We have now completed PET-MAD-S 1.6 calculations in UPET 0.3.1 for 8 crystals that contain aluminium, and the table below gives the resulting estimated Vickers hardness and mean nearest-neighbour distance for each of them.

| crystal | structure | estimated Vickers hardness (GPa) | mean nearest-neighbour distance (Å) |
|---|---|---|---|
| Al5GaSb6 | P31m | 4.20 | 2.6711 |
| Al3GaSb3As | Pm | 4.61 | 2.5747 |
| Al6BAs6P | Imm2 | 7.08 | 2.3816 |
| Al2GaSbP2 | P3m1 | 5.80 | 2.4112 |
| Al3Ga4As7 | R3m | 6.04 | 2.4554 |
| Al3GaSbAs3 | Pm | 5.54 | 2.4875 |
| Al2In4SbP5 | Cm | 4.74 | 2.4858 |
| Al2AsP | P2_1/m | 5.84 | 2.3785 |

The highest estimated Vickers hardness in the table belongs to Al6BAs6P (7.08 GPa), and the lowest to Al5GaSb6 (4.20 GPa). There is a general tendency for the estimated Vickers hardness to be lower where the mean nearest-neighbour distance is larger, even if not every crystal follows it.

The comparison between Al6BAs6P and Al2AsP runs the other way. Although the mean nearest-neighbour distance of Al6BAs6P is larger, at 2.3816 Å against 2.3785 Å, its estimated Vickers hardness is higher, at 7.08 GPa against 5.84 GPa. If we group together the 5 crystals that contain antimony, their mean estimated Vickers hardness comes to 4.98 GPa, while the other crystals average 6.32 GPa.